# Density and volume per atom for a set of crystals of space group I4/mmm

For 16 crystals of space group I4/mmm, we calculated the density and volume per atom with PET-OMat-S, using UPET. The results are collected in the table. The mean atomic mass in the table is not a result of the calculations. It follows directly from the chemical formula.

```
crystal	density (g/cm³)	mean atomic mass (u)	volume per atom (Å³)
SiO2	1.87	20.03	17.8
FeNi3	8.77	57.98	11.0
Hf2TiCN2	10.86	74.15	11.3
Ti2Cd	6.24	69.38	18.5
Ti	4.62	47.87	17.2
Al4Cu	3.76	34.29	15.2
GdC2	6.88	60.42	14.6
CeAg2Ge2	8.01	100.22	20.8
Pt3As	16.86	165.04	16.3
Nb4N3	8.04	59.09	12.2
Sc3Al2N5	4.10	25.89	10.5
LuNi2B2C	8.57	54.33	10.5
Ta2Mo	14.64	152.62	17.3
Zr2Pd	7.94	96.29	20.1
CeNi2B2C	7.20	48.52	11.2
Pb3Te2S	7.67	151.48	32.8
```

In most cases, the crystals whose mean atomic mass is higher are also those whose density is higher. Not every pair fits. Take Pb3Te2S (mean atomic mass 151.48 u, density 7.67 g/cm³) and FeNi3 (mean atomic mass 57.98 u, density 8.77 g/cm³): Pb3Te2S has the higher mean atomic mass, yet its density is lower. Density is the mean atomic mass divided by the volume per atom. The atoms of Pb3Te2S are heavier, but its volume per atom is 32.8 Å³, compared with 11.0 Å³ for FeNi3. This larger volume outweighs the heavier mass, so Pb3Te2S is the less dense of the two. Ti2Cd is another exception. Its mean atomic mass of 69.38 u is higher than the value of 54.33 u for LuNi2B2C, yet its density, 6.24 g/cm³, is lower than that of LuNi2B2C (8.57 g/cm³). Ti2Cd is less dense than LuNi2B2C although its atoms are heavier. The reason is that they take up more room, 18.5 Å³ per atom against 10.5 Å³, and density is the mean atomic mass divided by the volume per atom.